## Computed effective electron mass and density of crystals that contain silver

The following table covers 20 crystals that contain silver and gives their effective electron mass and density as calculated with r2SCAN in VASP 6.6.1.

```
crystal,structure,electron mass (mₑ),density (g/cm³)
Cs3KTi2Ag4Te8,Amm2,1.03,5.11
Cs2AgAuO2,C2/m,0.94,5.49
ScAgS2,I-42d,0.92,3.72
AgNO3,R3m,0.89,4.65
GaAg2BiS4,I-42m,0.61,5.26
CsAg2Cl3,Cmcm,0.48,4.08
TaNbAg2O6,R-3,0.47,8.01
Rb2YAgCl6,Fm-3m,0.40,3.22
Ti2InAgO6,I-42m,0.39,6.20
SrAgSF,P4/nmm,0.38,5.43
K2AgI3,P-3m1,0.33,4.10
RbKInAgCl6,F-43m,0.30,3.32
K2AgSbBr6,Fm-3m,0.28,3.79
KTlAg6Se4,Cm,0.27,6.93
CdCuAgI4,I-4,0.27,5.25
AlAgTeS,C2,0.21,4.81
Ag3SI,R3,0.19,6.80
Zn2GaAgS4,Aem2,0.18,4.41
GaCd2AgS4,Pmn2_1,0.17,4.69
InAg2BSe4,I-4,0.11,5.81
```

These results do not tie the density to the effective electron mass in any consistent way. TaNbAg2O6 has the highest density in the table, at 8.01 g/cm³, and Rb2YAgCl6 the lowest, at 3.22 g/cm³.